For 17 crystals of space group P1 we have calculated the band gap and formation energy with PBEsol, using VASP 6.6.1, and the results are collected in the following table. The column for the mean atomic mass requires no calculation, as it is given by the formula of each crystal.

| crystal | mean atomic mass (u) | band gap (eV) | formation energy (eV/atom) |
|---|---|---|---|
| ZrHfSiO6 | 43.75 | 4.7 | −3.13 |
| ZrSi3Ge2O12 | 28.48 | 4.3 | −2.54 |
| ZrSi2GeO8 | 29.00 | 4.5 | −2.64 |
| AlGaIn2N4 | 47.80 | 0.5 | −0.45 |
| ZnBe2Cd3O6 | 43.05 | 0.7 | −1.59 |
| Al2Ga4AsP5 | 46.89 | 1.4 | −0.43 |
| Ni4BiAs3P4 | 66.03 | 0.0 | −0.28 |
| Al3Ga2InAs3P3 | 54.41 | 1.1 | −0.38 |
| HfSn3Se8 | 97.20 | 0.0 | −0.44 |
| Li2AlGa2Ge | 42.16 | 0.0 | −0.21 |
| Mg4SiGe3N8 | 28.45 | 3.1 | −0.87 |
| Ba3SrSn4O8 | 68.90 | 1.5 | −2.08 |
| GeCO4 | 24.77 | 4.1 | −1.35 |
| V4AlGaBi2O16 | 40.60 | 1.7 | −2.18 |
| La8Se7SO4 | 88.01 | 2.0 | −2.62 |
| Ni2PtRuSi2Ge2 | 76.87 | 0.0 | −0.52 |
| Li2SnS2O | 35.45 | 1.6 | −1.20 |

On the whole, crystals with a higher formation energy tend to have a smaller band gap, although the trend is not without exceptions. Al3Ga2InAs3P3 is one case that doesn't fit. Its formation energy of −0.38 eV/atom is higher than the −0.52 eV/atom of Ni2PtRuSi2Ge2. Its band gap of 1.1 eV is larger than the 0.0 eV of Ni2PtRuSi2Ge2. We see the same kind of departure in Mg4SiGe3N8 and Ba3SrSn4O8. Of the two, Mg4SiGe3N8 has the higher formation energy, with −0.87 eV/atom against −2.08 eV/atom for Ba3SrSn4O8, and yet the band gap of Mg4SiGe3N8, 3.1 eV, is larger than that of Ba3SrSn4O8, 1.5 eV. Averaging over the 3 crystals that contain zirconium, we obtain a formation energy of −2.77 eV/atom, whereas the rest of the table gives −1.04 eV/atom. Compare ZrSi2GeO8 with La8Se7SO4: their formation energy is almost the same, −2.64 eV/atom against −2.62 eV/atom, while their band gap stands well apart, 4.5 eV against 2.0 eV.